Calculated values of band gaps follow for 11 crystals of space group P-3m1. Method: G0W0@PBE. Program: VASP 6.6.1. The structures had been relaxed beforehand with PBE+D3(BJ). The column of mean atomic mass needs no calculation, only the formula.

```
crystal    band gap (eV)  mean atomic mass (u)
HfPtSe2S2            0.5                 99.27
HfSnSe4              0.9                102.18
Ga2TeSe              1.0                 86.50
Al2Se3               1.1                 58.18
W2SeS3               1.1                 90.47
PtSnS4               1.1                 73.67
GaInSe2              1.2                 85.62
PtSn2S6              1.2                 69.43
HfSn2S6              1.8                 67.59
Al2SeS               2.1                 41.25
Mg4H2O5              6.9                 16.29
```

As a rule, though with exceptions, a crystal with a larger band gap here has a lower mean atomic mass. GaInSe2 and Al2Se3 are an exception. The band gap of GaInSe2, 1.2 eV, exceeds that of Al2Se3, 1.1 eV, yet the mean atomic mass of GaInSe2 is higher: 85.62 u against 58.18 u.